# Computed band gaps for crystals of space group R3m that contain nitrogen

Using vdW-DF-C09 in SIESTA, we calculated the band gaps of 7 crystals of space group R3m that contain nitrogen, and the results are listed below. The structures used here had been relaxed beforehand with a different method, PBEsol. For mean atomic mass, the formula is all that is needed, so this column is not a calculated property. These results do not show which of the crystals can be made, and some of them have only ever existed on paper.

```
crystal   band gap (eV)  mean atomic mass (u)
ScAlB2N4          2.272                    19
AlGaB2N4          2.693                    22
YAlB2N4           1.535                    24
AlInB2N4          0.944                    27
ScInN2            1.375                    47
Y2ScInN4          0.777                    49
GaInSbN           0.000                    80
```

The table spans band gap values from 0.000 eV for GaInSbN up to 2.693 eV for AlGaB2N4. Crystals with a larger band gap tend to have a lower mean atomic mass, though there are exceptions.

Exceptions exist. For AlGaB2N4, the band gap is 2.693 eV and the mean atomic mass 22 u, for ScAlB2N4 they are 2.272 eV and 19 u, so the band gap of AlGaB2N4 is larger while its mean atomic mass is higher. A mean band gap of 0.774 eV applies to the 4 crystals that contain indium, against 2.167 eV for all other entries.